The table holds calculated electron affinity, mean nearest-neighbour distance, minimum direct gap and surface energy. It covers 9 films that contain oxygen. The calculations used PBEsol in Quantum ESPRESSO 7.5.

```
crystal	crystal structure	film	electron affinity (eV)	mean nearest-neighbour distance (Å)	minimum direct gap (eV)	surface energy (J/m²)
TlSn2SbO6(010)	Amm2	8.6 Å	3.71	2.0509	1.7	0.66
HfTiO4(100)	Pmn2_1	3.9 Å	3.26	1.8343	4.4	0.49
Hf3SiO8(010)	Cmmm	9.9 Å	4.94	1.8724	2.2	1.13
LaGaO3(11-20)	R-3c	11.1 Å	3.47	2.0257	2.8	1.09
LaNbO4(001)	I4_1/a	8.6 Å	2.95	1.9509	4.0	0.74
TiTaO4(110)	I4_1md	9.5 Å	4.47	1.8996	0.4	1.01
LiTaO3(100)	Cmcm	13.2 Å	4.06	1.8928	3.7	0.18
NbCoO4(110)	C2/m	10.8 Å	5.52	1.8444	0.2	1.03
MgZnO2(010)	Cm	8.2 Å	3.63	1.9211	2.1	1.25
```

As a rule, the minimum direct gap is smaller where the electron affinity is larger. The rule is not strict. An exception: Hf3SiO8(010) has a larger electron affinity than TlSn2SbO6(010) (4.94 eV against 3.71 eV). Its minimum direct gap is larger all the same (2.2 eV against 1.7 eV). The minimum direct gap is largest for HfTiO4(100), 4.4 eV, and smallest for NbCoO4(110), 0.2 eV.